# Films that contain aluminium: surface energy and mean nearest-neighbour distance

The surface energy and mean nearest-neighbour distance of 10 films that contain aluminium were calculated with PET-OMat-S in UPET 0.3.1 and are tabulated below.

```
crystal           crystal structure    film  surface energy (J/m²)  mean nearest-neighbour distance (Å)
Zr2Al(11-20)               P6_3/mmc   7.3 Å                    1.6                               2.8623
Zr2HfAl3Ni3(010)               Amm2  11.9 Å                    2.0                               2.5441
AlCu(11-20)                    R-3m   5.5 Å                    1.2                               2.5100
Cr2Al(100)                   I4/mmm   4.4 Å                    2.6                               2.4965
AlGa2SbAs2(010)                  Cm   4.2 Å                    0.4                               2.4679
TiAl2Ni3(11-20)               P-3m1   8.2 Å                    1.6                               2.4645
AlAs(110)               zinc blende  14.2 Å                    0.7                               2.4639
AlNi(110)                 CsCl type   6.1 Å                    1.5                               2.4572
Al2CO(100)                     Ima2   7.9 Å                    1.5                               1.8849
AlN(11-20)                 wurtzite   4.7 Å                    2.3                               1.8346
```

Mean nearest-neighbour distance and surface energy are not clearly related in these crystals. The mean nearest-neighbour distance of AlCu(11-20) (2.5100 Å) is close to that of Cr2Al(100) (2.4965 Å), while the surface energy is 1.2 J/m² and 2.6 J/m² respectively. The surface energy ranges from 0.4 J/m² for AlGa2SbAs2(010) to 2.6 J/m² for Cr2Al(100).